The table lists the maximum atomic spin moment and maximum gap near the Fermi level of 11 point defects in crystals that contain lanthanum, calculated with HSE06@PBE in GPAW 26.7.0. All structures used here were relaxed beforehand with PBE.

\begin{tabular}{lrrrr}
\hline
crystal & crystal structure & defect & max. spin moment of an atom (μB) & max. gap near the Fermi level (eV) \\
\hline
La2PbS4 & I-42d & Sb-doped, cell of 28 atoms & 0.247 & 1.6 \\
Ba2LaTaO6 & R-3 & 16.7\% N & 0.266 & 1.9 \\
LaYGeO5 & Pc & As-doped, cell of 32 atoms & 0.260 & 1.9 \\
La2HfWO8 & Pc & La vacancy (site 1 of 2), cell of 23 atoms & 0.395 & 2.0 \\
La2O3 & P-3m1 & N-doped, +1\% biaxial strain in the (0001) plane, cell of 30 atoms & 0.276 & 2.2 \\
LaTaO4 & Cmc2\_1 & 12.5\% N & 0.259 & 2.2 \\
LaYO3 & Cm & 11.1\% N & 0.253 & 2.7 \\
LaYNb2O8 & C2 & La-on-Nb antisite (site 2 of 2), cell of 24 atoms & 0.292 & 3.1 \\
BaLaGaO4 & P2\_12\_12\_1 & Cd-doped, cell of 28 atoms & 0.159 & 3.8 \\
LaYTa2O8 & P2 & 6.25\% Cl & 0.553 & 3.9 \\
KLaCl4 & R-3m & Cl vacancy (10-fold site), cell of 23 atoms & 0.104 & 5.3 \\
\hline
\end{tabular}

Across these crystals, the maximum gap near the Fermi level does not follow the maximum atomic spin moment in any clear way. The maximum gap near the Fermi level is largest for the Cl vacancy in KLaCl4 (5.3 eV) and smallest for Sb-doped La2PbS4 (1.6 eV).